# Computed maximum zone-centre phonon frequency without LO shift, mean nearest-neighbour distance and minimum optical phonon frequency for crystals that contain antimony

The maximum zone-centre phonon frequency without LO shift, mean nearest-neighbour distance and minimum optical phonon frequency shown here for 12 crystals that contain antimony were not measured but calculated, with PBE as implemented in CP2K.

```
crystal	structure	max. phonon at Γ, no LO shift (cm⁻¹)	mean nearest-neighbour distance (Å)	min. optical phonon at Γ (cm⁻¹)
SrHfSb2Te2	P4mm	141.96	3.10	44.56
LiAg2Sb	Heusler	221.46	2.94	77.52
AuSb2	Pa-3	152.05	2.83	41.06
Ru3Sb	Cu3Au type	204.57	2.81	40.50
ZrSbS2	Pmm2	331.20	2.72	-57.01
Ru3Sb	Pmmn	226.18	2.70	84.36
GaAlSb2	P3m1	306.90	2.70	68.49
GaInSbAs	Pmm2	235.84	2.63	-46.43
CoSb2	Pa-3	199.45	2.61	33.34
Al3Sb2As	Imm2	335.11	2.56	67.24
Al3SbAs2	I-4m2	359.98	2.54	72.75
Ga2InSbP2	Imm2	340.00	2.48	79.43
```

On the whole, the mean nearest-neighbour distance decreased as the maximum zone-centre phonon frequency without LO shift increased, so that crystals with a higher maximum zone-centre phonon frequency without LO shift mostly had a smaller mean nearest-neighbour distance. An exception to this tendency was ZrSbS2: its maximum zone-centre phonon frequency without LO shift was higher than that of CoSb2 (331.20 cm⁻¹ against 199.45 cm⁻¹), yet its mean nearest-neighbour distance was larger (2.72 Å against 2.61 Å). The mean nearest-neighbour distance was largest for SrHfSb2Te2, at 3.10 Å, and smallest for Ga2InSbP2, at 2.48 Å. Negative entries in the phonon frequency table represented imaginary frequencies. Their presence showed that the structure was unstable in this form. Calculations of this kind did not establish whether all of these crystals could be made, and some of them existed only on paper.